For 15 films that contain nickel, the surface energy and mean nearest-neighbour distance below were calculated with MACE-MPA-0 in MACE.

\begin{tabular}{lrrrr}
\hline
crystal & crystal structure & film & surface energy (J/m²) & mean nearest-neighbour distance (Å) \\
\hline
Ni6Ge2P(10-10) & P-62m & 15.9 Å & 1.583 & 2.29 \\
CoNi2Si6(100) & Immm & 7.5 Å & 1.326 & 2.31 \\
NiRhAs(100) & P4/nmm & 8.9 Å & 1.342 & 2.37 \\
Al3Ni(010) & Pnma & 11.0 Å & 1.456 & 2.41 \\
Al4Ni5Cu(110) & P4/mmm & 4.1 Å & 1.647 & 2.44 \\
FeNi(10-10) & R-3m & 5.8 Å & 2.313 & 2.45 \\
CoNiCu2(110) & Pmmm & 6.1 Å & 1.575 & 2.45 \\
VNi2(110) & Immm & 10.2 Å & 2.268 & 2.46 \\
Al3NiPt(11-20) & P3m1 & 4.1 Å & 1.382 & 2.47 \\
LaNiSi2(001) & Cmcm & 6.2 Å & 1.240 & 2.50 \\
Fe3Ni2Pt(100) & C2/m & 15.3 Å & 2.310 & 2.51 \\
AlNi2AuSb2(11-20) & R3m & 6.2 Å & 0.781 & 2.52 \\
Ni3Pt(111) & Cu3Au type & 6.2 Å & 1.820 & 2.54 \\
Al3NiPtRh(100) & Amm2 & 4.2 Å & 1.488 & 2.56 \\
Zr2NiPtSn2(11-20) & R3m & 8.9 Å & 1.550 & 2.64 \\
\hline
\end{tabular}

- No clear link between mean nearest-neighbour distance and surface energy appears in these data.
- At 2.64 Å, the mean nearest-neighbour distance of Zr2NiPtSn2(11-20) is the largest. At 2.29 Å, that of Ni6Ge2P(10-10) is the smallest.
- With almost equal mean nearest-neighbour distance, 2.51 Å for Fe3Ni2Pt(100) and 2.52 Å for AlNi2AuSb2(11-20), the two still differ clearly in surface energy, 2.310 J/m² against 0.781 J/m².